# Crystals that contain oxygen: band gaps

For 7 crystals that contain oxygen, the band gaps were computed at the LDA level in VASP 6.6.1 and are listed here. We did not relax the structures again. They had been relaxed earlier with PBE. We did not compute the mean atomic mass. It was obtained from the chemical formula.

\begin{tabular}{lrrr}
\hline
crystal & structure & band gap (eV) & mean atomic mass (u) \\
\hline
CO2 & P4\_12\_12 & 6.4 & 15 \\
Si2GeO6 & C2 & 4.4 & 25 \\
SrCaO2 & R-3m & 3.2 & 40 \\
VZn4AlO8 & P2/m & 0.6 & 33 \\
SrNb2PbO6 & P4/mmm & 0.0 & 58 \\
TaNb2VO8 & P2/m & 0.0 & 45 \\
Ti2NbPbO6 & P4/mmm & 0.0 & 49 \\
\hline
\end{tabular}

The band gap and the mean atomic mass mostly moved in opposite directions: where the band gap was larger, the mean atomic mass was usually lower. An exception to this was found in SrCaO2 compared with VZn4AlO8: 3.2 eV against 0.6 eV for the band gap, which is larger for SrCaO2, but 40 u against 33 u for the mean atomic mass, which is higher for SrCaO2. Calculated with LDA, band gaps are usually below the measured ones.